**Calculated degree of spin polarisation near the Fermi level and density of states near the Fermi level of elemental crystals**

We calculate the degree of spin polarisation near the Fermi level and density of states near the Fermi level of 7 elemental crystals. We use WC and run the calculations in FLEUR. The table below shows the results. We take the structures as relaxed with PBEsol.

```
crystal,structure,degree of spin polarisation (%),DOS within 0.2 eV of the Fermi level (states/eV per atom)
Er,hcp,94.05,15.9
Er,fcc,92.62,15.1
Ni,hcp,82.34,2.0
Ni,fcc,78.93,1.6
Co,fcc,73.30,1.1
Co,P6_3/mmc,64.00,0.9
Co,hcp,60.39,0.8
```

Sort the crystals by density of states near the Fermi level. They then stand in exactly the same order as when sorted by degree of spin polarisation near the Fermi level.